For 10 crystals that contain cadmium, the density, formation energy, mean nearest-neighbour distance and band gap shown below come from calculations with r2SCAN, run in VASP.

```
crystal,structure,density (g/cm³),formation energy (eV/atom),mean nearest-neighbour distance (Å),band gap (eV)
Mg4CdS5,R3m,2.7,-1.48,2.4544,2.84
Mg2ZnCdO4,Pm,4.7,-2.15,1.9938,1.63
ZnCd2HgS4,Pc,5.4,-0.68,2.4390,1.11
Cd3Te2S,P31m,5.5,-0.61,2.6685,0.81
Cd6Te3Se2S,P3m1,5.5,-0.63,2.6899,0.52
Cd4TeSe3,P3m1,5.6,-0.69,2.6797,0.55
In2CdTe4,P1,5.6,-0.50,2.8023,0.84
Cd2HgTe2S,Imm2,6.2,-0.45,2.7125,0.47
Cd5Te3Se2,C2/m,7.0,-0.48,2.8715,0.00
Cd3Te2Se,C2/m,7.0,-0.46,2.9170,0.00
```

Among the 7 crystals that contain tellurium, the mean density is 6.1 g/cm³. For all the others it is 4.3 g/cm³. As a rule, the density falls as the band gap rises in this table. Not every pair fits. With a band gap of 0.84 eV, In2CdTe4 is ahead of Cd6Te3Se2S at 0.52 eV, but its density of 5.6 g/cm³ is higher than the 5.5 g/cm³ of Cd6Te3Se2S.